### Formation energy and volume per atom of crystals that contain tantalum, calculated values

The table lists the formation energy and volume per atom of 13 crystals that contain tantalum, calculated with PBEsol in Quantum ESPRESSO.

| crystal | formation energy (eV/atom) | volume per atom (Å³) |
|---|---|---|
| TiTaC2 (P2/m) | -0.86 | 10.447 |
| TaNbN2 (P4/mmm) | -1.15 | 10.476 |
| TiTaCN (P-6m2) | -0.86 | 10.513 |
| TiTaWN3 (P-62m) | -1.24 | 10.571 |
| Ta2NbVO8 (Pm) | -2.65 | 11.317 |
| Zr3Ta2CrC6 (P3m1) | -0.67 | 11.343 |
| TaNb3P2N2 (Pm) | -1.09 | 13.213 |
| LaTaO4 (P2_1/c) | -3.32 | 13.434 |
| TiTaVSi6 (P2) | -0.61 | 13.534 |
| Ti2TaVSi8 (C222) | -0.62 | 13.553 |
| Ta3Si4Ge2 (C222) | -0.48 | 14.781 |
| Ta3Nb3As4C2 (P-3m1) | -0.32 | 15.130 |
| Ta3Sn (P6_3/mmc) | 0.02 | 18.461 |

Among the crystals listed, Ta3Sn has the highest formation energy (0.02 eV/atom) and LaTaO4 the lowest (-3.32 eV/atom). As a rule, though not without exception, the crystals with a larger volume per atom also show a higher formation energy.

The tendency does not hold for LaTaO4 compared with TiTaC2. Although the volume per atom of LaTaO4 is larger, 13.434 Å³ as opposed to 10.447 Å³, its formation energy of -3.32 eV/atom is lower than the -0.86 eV/atom of TiTaC2. Although their volume per atom is almost equal, at 13.213 Å³ for TaNb3P2N2 and 13.434 Å³ for LaTaO4, the two differ markedly in formation energy: -1.09 eV/atom against -3.32 eV/atom.